### Calculated minimum direct gap, electron affinity and ionisation energy for films that contain nitrogen

SIESTA was used to calculate the minimum direct gap, electron affinity and ionisation energy of 12 films that contain nitrogen with vdW-DF-C09, and the results were entered in the table. The crystal structures had been relaxed beforehand with PBEsol.

```
crystal         crystal structure    film  minimum direct gap (eV)  electron affinity (eV)  ionisation energy (eV)
KCSN(010)                    Pbcm  16.4 Å                      4.2                    1.67                   5.764
ScAlN2(11-20)                P3m1   8.3 Å                      2.3                    2.01                   4.231
Si3N4(0001)                P6_3/m   7.3 Å                      1.8                    3.99                   5.789
AlB3PN3(010)                   Cm   5.6 Å                      1.7                    3.74                   5.383
AlGa5N6(10-10)               P31m   4.8 Å                      1.4                    4.18                   5.612
GaInSbN(11-20)               P3m1   3.9 Å                      1.4                    3.44                   4.857
Ga2PN(11-20)                 P3m1   5.3 Å                      1.3                    4.29                   5.345
MgGeN2(11-20)                P3m1   9.6 Å                      0.8                    3.87                   4.662
Sc3In2N5(110)              I4/mmm   9.1 Å                      0.8                    3.33                   4.109
Sc4AlN5(100)                 I4/m  13.9 Å                      0.7                    3.08                   3.497
Ba3GaN3(0001)              P6_3/m  14.2 Å                      0.7                    1.77                   2.312
NaSnN(11-20)               P6_3mc   8.3 Å                      0.6                    2.58                   3.232
```

A higher ionisation energy mostly went together with a larger minimum direct gap. An exception was AlGa5N6(10-10): its ionisation energy of 5.612 eV was higher than the 4.231 eV of ScAlN2(11-20), yet its minimum direct gap, 1.4 eV, was smaller than that of ScAlN2(11-20), 2.3 eV.